I ran SevenNet-l3i5 calculations in SevenNet 0.13.0 on 11 crystals of four elements, and the table below collects their elastic constant C13, elastic constant C11, Young's modulus and elastic constant C12.

| crystal | structure | C13 (GPa) | C11 (GPa) | Young's modulus (GPa) | C12 (GPa) |
|---|---|---|---|---|---|
| HgSiSnO | R3m | 44.0 | 66.50 | 39.17 | 36.79 |
| AlInAsP | P3m1 | 36.5 | 105.27 | 82.48 | 39.07 |
| Sr2TiPbO6 | P4mm | 52.2 | 152.51 | 75.25 | 75.16 |
| CoPdSO | R3m | 87.4 | 161.85 | 91.95 | 114.09 |
| SiGeSn2O6 | R3 | 4.0 | 174.36 | 45.99 | 55.11 |
| Co2Ni2RuSi10 | R-3m | 153.4 | 198.59 | 73.74 | 146.03 |
| Ti2Co2NiSi4 | P3m1 | 124.3 | 199.23 | 91.11 | 141.82 |
| Ti2Al5Co2Rh5 | P4mm | 190.2 | 236.38 | 142.14 | 179.34 |
| ZrTiMn2O6 | R3 | 95.2 | 252.28 | 133.93 | 136.34 |
| LaTi2BiO6 | P4/mmm | 103.5 | 279.29 | 117.14 | 111.74 |
| HfSi2SnO8 | I-4m2 | 140.4 | 367.23 | 236.48 | 60.03 |

As a rule, the Young's modulus is higher where the elastic constant C11 is higher, with some exceptions. SiGeSn2O6 and AlInAsP do not fit the tendency. With 174.36 GPa against 105.27 GPa, SiGeSn2O6 has the higher elastic constant C11, while its Young's modulus of 45.99 GPa is lower than the 82.48 GPa of AlInAsP. I find another exception in Co2Ni2RuSi10 and CoPdSO: Co2Ni2RuSi10 has the higher elastic constant C11 of the two (198.59 GPa versus 161.85 GPa) and still shows a lower Young's modulus (73.74 GPa versus 91.95 GPa).